## Calculated volumes per atom of crystals that contain sulfur

Listed below are 19 crystals that contain sulfur together with their volumes per atom. These values were obtained from calculations with PBE performed in VASP 6.6.1. Unlike the other columns, the mean atomic mass was derived from the formula of each crystal rather than calculated.

```
crystal	structure	volume per atom (Å³)	mean atomic mass (u)
SiGeS3	Amm2	28.75	39
MgS	Pm-3n	28.31	28
Ho4S	R-3m	27.93	138
BeS	P4_2/mbc	26.24	21
Cd3HgS4	I-42m	26.13	83
Zn2BeTeS2	P-6m2	25.65	55
Si2Bi2S	I4/mmm	24.06	101
Mg4SiS2	I4/mmm	23.10	27
LiPS3	I4mm	22.23	27
ZrS2	Imma	21.18	52
MgZn5S6	P31m	20.69	45
ScS4	P4/mcc	20.61	35
BeS2	P-42_1m	20.32	24
Mg5CdS6	P4/mmm	18.46	36
LiAuS2	I4/mcm	18.38	67
ScGaS	P4/nmm	18.24	49
Si3S2	I4/mmm	17.67	30
Zr2PdS3	P-4m2	17.11	64
Si4S	C2/m	17.06	29
```

The volume per atom was largest for SiGeS3, at 28.75 Å³, and smallest for Si4S, at 17.06 Å³. Within this set of crystals, the volume per atom and the mean atomic mass showed no clear connection. The volume per atom was almost equal for BeS (26.24 Å³) and Cd3HgS4 (26.13 Å³), whereas the mean atomic mass was 21 u for the former and 83 u for the latter.